# Crystals that contain sulfur: minimum direct gaps

For 9 crystals that contain sulfur, the table gives the minimum direct gaps as obtained from LDA calculations carried out with GPAW 26.7.0. These calculations start from structures relaxed with PBE+D3(BJ), not with the method used for the properties themselves. The column with the mean atomic mass is taken from the formula of each crystal rather than computed.

| crystal | mean atomic mass (u) | minimum direct gap (eV) |
|---|---|---|
| Hf2TiS6 (P-3m1) | 66.36 | 0.30 |
| BiSbS3 (P2_1/m) | 85.38 | 0.40 |
| SnSeS (C2/m) | 76.58 | 0.88 |
| W2Se3S (P2_1/m) | 106.11 | 1.10 |
| BiS2 (C2/m) | 91.03 | 1.10 |
| SnP2S6 (R3) | 41.45 | 1.20 |
| WMo4S10 (Cm) | 59.22 | 1.22 |
| YInSe2S (R3m) | 78.75 | 1.54 |
| WMoS4 (Pm) | 68.01 | 1.56 |

Between the minimum direct gap and the mean atomic mass there is no clear relation in this table. If we separate the 3 crystals that contain tungsten from the others, their mean minimum direct gap is 1.29 eV against 0.90 eV.